## Band gap and electron affinity across a set of sheets that contain boron

Listed below are band gap and electron affinity of 6 sheets that contain boron. Every value was calculated with HSEsol using VASP. The crystal structures were relaxed beforehand with another method, PBE.

\begin{tabular}{lrr}
\hline
crystal & band gap (eV) & electron affinity (eV) \\
\hline
BP & 1.356 & 4.093 \\
BAs & 1.185 & 4.083 \\
AlB3N4 & 5.191 & 1.268 \\
AlBN2 & 4.606 & 1.690 \\
BSb & 0.617 & 4.209 \\
Al3BN4 & 4.092 & 2.122 \\
\hline
\end{tabular}

The band gap and the electron affinity tend to move in opposite directions: a crystal whose band gap is larger usually has a smaller electron affinity. Compare BP with BAs: BP has the larger band gap, 1.356 eV against 1.185 eV, and still its electron affinity (4.093 eV) is larger than that of BAs (4.083 eV). Of the crystals in the table, AlB3N4 has the largest band gap, 5.191 eV, and BSb the smallest band gap, 0.617 eV.